In the table, 12 crystals of space group Pmma are listed together with their formation energy, density and volume per atom, obtained from PET-MAD-S 1.6 calculations performed in UPET. Unlike the other columns, the mean atomic mass is obtained directly from the composition.

| crystal | formation energy (eV/atom) | density (g/cm³) | volume per atom (Å³) | mean atomic mass (u) |
|---|---|---|---|---|
| PtMo | -0.342 | 15.992 | 15.11 | 145.5 |
| CuAuSn2 | -0.028 | 9.879 | 20.92 | 124.5 |
| IrMo | -0.311 | 16.182 | 14.79 | 144.1 |
| IrW | -0.302 | 20.912 | 14.93 | 188.0 |
| MgHfZn4 | -0.233 | 8.006 | 16.05 | 77.4 |
| CuPdSn2 | -0.211 | 8.663 | 19.52 | 101.8 |
| Cu3AuSn4 | 0.008 | 9.004 | 19.88 | 107.8 |
| Si3Sn | 0.119 | 3.601 | 23.40 | 50.7 |
| TiNbSi4 | -0.506 | 4.854 | 14.43 | 42.2 |
| WMo3 | -0.002 | 12.347 | 15.86 | 117.9 |
| Na2Mg2SbAs | -0.724 | 3.224 | 25.00 | 48.5 |
| TaNbPd2 | -0.358 | 12.255 | 16.49 | 121.7 |

A broad positive relation between mean atomic mass and density is observed: a higher mean atomic mass mostly goes with a higher density. Compare CuAuSn2 and WMo3: the mean atomic mass is higher for CuAuSn2 (124.5 u against 117.9 u), whereas the density of CuAuSn2 is lower (9.879 g/cm³ against 12.347 g/cm³). This does not follow the tendency. Heavier atoms are found in CuAuSn2 than in WMo3, yet CuAuSn2 has the lower density. The cause is the volume per atom, which is 20.92 Å³ for CuAuSn2 and 15.86 Å³ for WMo3. Separating the 3 crystals that contain molybdenum from the others gives mean densities of 14.840 g/cm³ and 8.933 g/cm³, respectively. The lowest density was calculated for Na2Mg2SbAs, 3.224 g/cm³, whereas IrW reaches the highest density in the set, 20.912 g/cm³.